### Computed band gap and energy above the bulk for a set of sheets that contain sulfur

For each of 13 sheets that contain sulfur, the table gives the band gap and energy above the bulk as calculated with rev-vdW-DF2 in Quantum ESPRESSO.

| crystal | form | band gap (eV) | energy above the bulk (J/m²) |
|---|---|---|---|
| Al2Ge2S5 | 2 layers | 0.00 | 0.31 |
| PtSeS | 5 layers | 0.00 | 0.51 |
| NbS2 | single layer | 0.00 | 0.40 |
| Ge3TeSeS | 3 layers | 0.00 | 1.26 |
| TaS2 | 3 layers | 0.00 | 0.44 |
| ReMoS4 | single layer | 0.00 | 0.43 |
| Mo2Te3S | 2 layers | 0.65 | 0.37 |
| Sb4Se3S3 | 2 layers | 0.81 | 0.49 |
| PtSnS4 | 3 layers | 0.85 | 0.31 |
| W2SeS3 | 4 layers | 1.00 | 0.38 |
| CdSnP2S6 | 3 layers | 1.51 | 0.27 |
| Mo4Se5S3 | single layer | 1.58 | 0.35 |
| ZnSnS2 | single layer | 1.71 | 0.29 |

- The energy above the bulk is highest for Ge3TeSeS and lowest for CdSnP2S6, at 1.26 J/m² and 0.27 J/m² respectively.
- Crystals with a larger band gap tend to have a lower energy above the bulk.
- Counter to this, Sb4Se3S3 combines a larger band gap than Al2Ge2S5 (0.81 eV against 0.00 eV) with a higher energy above the bulk (0.49 J/m² against 0.31 J/m²).
- Within the table, the 5 crystals that contain selenium show a mean energy above the bulk of 0.60 J/m², compared with 0.35 J/m² for those that do not.